## Calculated substitution energy and change in volume per atom of point defects in crystals that contain germanium

The table below lists the substitution energy and change in volume per atom of 16 point defects in crystals that contain germanium, calculated with PET-OMat-S+D3(BJ) in UPET 0.3.1.

| crystal | crystal structure | defect | substitution energy (eV) | change in volume (%) |
|---|---|---|---|---|
| GeO2 | P3_121 | B-doped, cell of 27 atoms | 0.5 | −5.376 |
| GeC7 | P-43m | B-doped, cell of 64 atoms | −4.2 | −2.291 |
| MgGa2GeN4 | I-4 | Si-doped, cell of 40 atoms | −1.6 | −1.340 |
| ZrGeTe | P4/nmm | Se-doped, cell of 24 atoms | −0.6 | −1.182 |
| Ru4Si3Ge | R3 | Mn-doped, cell of 32 atoms | 0.4 | −0.562 |
| SiGeSnN4 | Cc | Nb-doped, cell of 28 atoms | −1.8 | −0.556 |
| Si3GeO8 | Cmmm | Al-doped, cell of 48 atoms | −2.5 | 0.039 |
| Ba2Ge | Pnma | Ga-doped, cell of 24 atoms | 0.9 | 0.224 |
| TiPtGe | half-Heusler | Au-doped, cell of 24 atoms | 1.7 | 0.556 |
| Si2GeO6 | C2 | Ga-doped, cell of 36 atoms | 4.9 | 0.762 |
| Si3Ge3N8 | Imm2 | B-doped, cell of 28 atoms | 3.4 | 0.799 |
| ZnGeO3 | R-3 | Ag-doped, cell of 40 atoms | 3.7 | 1.906 |
| Co4Si3Ge | R3 | In-doped, cell of 32 atoms | 1.6 | 2.008 |
| Zn2GeSnO6 | R3 | Au-doped, cell of 40 atoms | 4.9 | 2.303 |
| Y2Ge2O7 | Fd-3m | Bi-doped, cell of 44 atoms | 3.6 | 3.452 |
| SiGe3N4O2 | P1 | Se-doped, cell of 30 atoms | 2.8 | 3.733 |

Where the change in volume per atom is larger, the substitution energy is usually higher too. B-doped GeO2 and Al-doped Si3GeO8 break the rule: Al-doped Si3GeO8 has a larger change in volume per atom (0.039 % against −5.376 %) and still a lower substitution energy (−2.5 eV against 0.5 eV). Averaged over the 7 crystals that contain oxygen, the substitution energy is 2.6 eV. The remaining crystals average 0.0 eV.

These are neutral defects, and their energies refer to exchange of atoms with the pure elements.